Calculated mean nearest-neighbour distance and surface energy for films that contain copper

What follows is a table of 14 films that contain copper. For each, the mean nearest-neighbour distance and surface energy come from calculations with PET-OMat-S, carried out in UPET 0.3.1.

```json
[
  {"crystal": "AlCuAg2(100)", "crystal structure": "I-4m2", "film": "5.7 Å", "mean nearest-neighbour distance (Å)": 2.73, "surface energy (J/m²)": 1.09},
  {"crystal": "CoCuGe2(100)", "crystal structure": "Pmn2_1", "film": "5.3 Å", "mean nearest-neighbour distance (Å)": 2.34, "surface energy (J/m²)": 1.25},
  {"crystal": "CoCu3(110)", "crystal structure": "Pmmm", "film": "8.1 Å", "mean nearest-neighbour distance (Å)": 2.45, "surface energy (J/m²)": 1.56},
  {"crystal": "Cu2SnS3(010)", "crystal structure": "Cc", "film": "5.7 Å", "mean nearest-neighbour distance (Å)": 2.30, "surface energy (J/m²)": 0.40},
  {"crystal": "CuO(101)", "crystal structure": "P4_2/mmc", "film": "7.7 Å", "mean nearest-neighbour distance (Å)": 1.88, "surface energy (J/m²)": 0.67},
  {"crystal": "CoCuSn4(101)", "crystal structure": "P4/mmm", "film": "3.6 Å", "mean nearest-neighbour distance (Å)": 2.66, "surface energy (J/m²)": 0.56},
  {"crystal": "Al4CuRu(100)", "crystal structure": "I422", "film": "8.9 Å", "mean nearest-neighbour distance (Å)": 2.52, "surface energy (J/m²)": 1.56},
  {"crystal": "CoNiCuMo(100)", "crystal structure": "I-4m2", "film": "7.2 Å", "mean nearest-neighbour distance (Å)": 2.45, "surface energy (J/m²)": 2.35},
  {"crystal": "CoCuSn2(10-10)", "crystal structure": "P-3m1", "film": "13.8 Å", "mean nearest-neighbour distance (Å)": 2.56, "surface energy (J/m²)": 0.93},
  {"crystal": "Al2CuIr(10-10)", "crystal structure": "P6_3mc", "film": "7.2 Å", "mean nearest-neighbour distance (Å)": 2.49, "surface energy (J/m²)": 1.81},
  {"crystal": "MgZnCuO3(11-20)", "crystal structure": "P3m1", "film": "4.8 Å", "mean nearest-neighbour distance (Å)": 1.89, "surface energy (J/m²)": 0.95},
  {"crystal": "NiCu2Pt(010)", "crystal structure": "C2/m", "film": "3.9 Å", "mean nearest-neighbour distance (Å)": 2.49, "surface energy (J/m²)": 1.99},
  {"crystal": "Mn4Cu(10-11)", "crystal structure": "R-3m", "film": "6.4 Å", "mean nearest-neighbour distance (Å)": 2.36, "surface energy (J/m²)": 2.38},
  {"crystal": "Cu2Pt(001)", "crystal structure": "I4/mmm", "film": "19.6 Å", "mean nearest-neighbour distance (Å)": 2.56, "surface energy (J/m²)": 1.64}
]
```

In this table, the surface energy and the mean nearest-neighbour distance show no clear relation to each other. The largest mean nearest-neighbour distance belongs to AlCuAg2(100) (2.73 Å), while CuO(101) has the smallest (1.88 Å).